# Calculated electron mean free path at 300 K and electron–phonon coupling constant across crystals of two elements

We run the unnamed code with PBEsol on 8 crystals of two elements and report their calculated electron mean free path at 300 K and electron–phonon coupling constant in the table.

```
crystal         electron mean free path at 300 K (nm)  electron–phonon coupling λ
TaNb (P4/mmm)                                    2.86                        1.09
WB (Cmcm)                                        5.96                        0.67
Zr3N (R-3c)                                      2.96                        0.50
RhRu (R-3m)                                      7.79                        0.46
Al4Pt (I4/mmm)                                  13.08                        0.45
V2Al (I4/mmm)                                    3.93                        0.41
Ti4C3 (Cmmm)                                     8.74                        0.28
AlPt (P2_13)                                    17.69                        0.16
```

Where the electron mean free path at 300 K is longer, the electron–phonon coupling constant is usually smaller. RhRu and V2Al run against this tendency: RhRu has the longer electron mean free path at 300 K of the two (7.79 nm against 3.93 nm), yet its electron–phonon coupling constant, 0.46, is larger than that of V2Al, 0.41. Of all entries, AlPt has the longest electron mean free path at 300 K, at 17.69 nm, and TaNb has the shortest, at 2.86 nm.